# Computed formation energy and mean nearest-neighbour distance for a set of crystals of space group Pm-3m

We calculate the formation energy and mean nearest-neighbour distance of 9 crystals of space group Pm-3m with PET-OMat-S, using UPET, and collect the results in the table below. The mean atomic mass is not a result of the calculations. It follows directly from the formula.

| crystal | formation energy (eV/atom) | mean atomic mass (u) | mean nearest-neighbour distance (Å) |
|---|---|---|---|
| MgCo3C | -0.095 | 42.62 | 2.0417 |
| NbV3N4 | -0.975 | 37.72 | 2.1181 |
| LuSc3N | -0.564 | 64.77 | 2.5090 |
| SrP6 | 0.436 | 39.07 | 2.3354 |
| HfCo3C | -0.264 | 73.46 | 2.0734 |
| Lu3InN | -1.042 | 130.75 | 2.5345 |
| Sn4SeS3 | -0.418 | 81.25 | 2.9516 |
| TiTa3Si4 | -0.166 | 87.88 | 2.5703 |
| Sr4Te3S | -1.785 | 95.67 | 3.2932 |

As the mean nearest-neighbour distance rises, the mean atomic mass tends to rise too. NbV3N4 and MgCo3C go against the tendency. The mean nearest-neighbour distance of NbV3N4 is larger (2.1181 Å, compared with 2.0417 Å), and still its mean atomic mass is lower: 37.72 u compared with 42.62 u. Another exception appears for SrP6 and HfCo3C. The mean nearest-neighbour distance of SrP6 is larger than that of HfCo3C, at 2.3354 Å versus 2.0734 Å, but SrP6 has a lower mean atomic mass: 39.07 u compared with 73.46 u. The mean nearest-neighbour distance ranges from 2.0417 Å for MgCo3C up to 3.2932 Å for Sr4Te3S.